# Comparison of point defects in crystals that contain tellurium by calculated maximum shift of a host atom and outward shift of the neighbours

Calculations with r2SCAN in VASP were carried out for 11 point defects in crystals that contain tellurium. The resulting maximum shift of a host atom and outward shift of the neighbours are summarized in the table.

```
crystal,crystal structure,defect,max. shift of a host atom (Å),mean outward shift of neighbours (Å)
Mg3CdTeS3,P3m1,"Cd-on-Mg antisite (next to 1 S and 3 Te), cell of 32 atoms",0.070,0.068
GaIn2Te3,P-3m1,"Te-on-Ga antisite, cell of 24 atoms",0.102,0.100
ZnCd3Te4,Amm2,"Cd-on-Zn antisite, cell of 32 atoms",0.162,0.147
CdAg2GeTe4,I-4,"Cd-on-Ge antisite, cell of 32 atoms",0.209,0.172
Cd3TeSeS,P3m1,"Cd vacancy (next to 3 S and 1 Se), cell of 23 atoms",0.223,-0.034
GaSb3Te2Se4,–,"Sb vacancy (site 1 of 3), sheet, cell of 19 atoms",0.257,-0.021
HgPbTeS,R3m,"Pb-on-Hg antisite, cell of 32 atoms",0.299,0.120
Pb4Te2SeS,Pmm2,"S-on-Te antisite (site 1 of 2), cell of 32 atoms",0.314,-0.139
Na4Ag4Te2SeS,I4mm,"Te vacancy, cell of 23 atoms",0.341,-0.098
MgTe,P6_422,"Te vacancy, cell of 23 atoms",0.353,-0.293
CrSiTe3,–,"Cr-on-Si antisite, sheet, cell of 30 atoms",0.445,-0.036
```

Crystals with a larger outward shift of the neighbours tend to have a smaller maximum shift of a host atom. Counter to the trend, the Cd-on-Ge antisite in CdAg2GeTe4 shows a maximum shift of a host atom of 0.209 Å, which is larger than the 0.070 Å found for the Cd-on-Mg antisite in Mg3CdTeS3, even though the Cd-on-Ge antisite in CdAg2GeTe4 has the larger outward shift of the neighbours (0.172 Å against 0.068 Å). Values of the outward shift of the neighbours range from −0.293 Å for the Te vacancy in MgTe to 0.172 Å for the Cd-on-Ge antisite in CdAg2GeTe4.